Band gap and effective electron mass of crystals that contain molybdenum

Below are band gap and effective electron mass of 6 crystals that contain molybdenum. None of the values is measured. They were computed in CP2K 2026.2 with PBE. All crystal structures come from an earlier relaxation with PBE+D3(BJ). Mean atomic mass is derived from the formula. It is not an output of the calculations.

| crystal | structure | band gap (eV) | electron mass (mₑ) | mean atomic mass (u) |
|---|---|---|---|---|
| WMoTe2Se2 | Imm2 | 0.65 | 0.5 | 115.5 |
| MoTeSe | P6_3mc | 0.54 | 0.5 | 100.8 |
| WMoSe4 | P-6m2 | 0.79 | 0.5 | 99.3 |
| W3MoSeS7 | P3m1 | 0.69 | 0.6 | 79.2 |
| WMo3S8 | P-6m2 | 0.79 | 0.6 | 60.7 |
| MoSnTeO8 | P3m1 | 1.57 | 0.5 | 42.8 |

The band gap and the mean atomic mass tend to move in opposite directions. Crystals with a larger band gap mostly have a lower mean atomic mass. Not every pair fits. For WMoTe2Se2, the band gap is 0.65 eV, larger than the 0.54 eV of MoTeSe. Its mean atomic mass of 115.5 u is higher than the 100.8 u of MoTeSe. For band gap, MoSnTeO8 leads with 1.57 eV. MoTeSe comes last with 0.54 eV.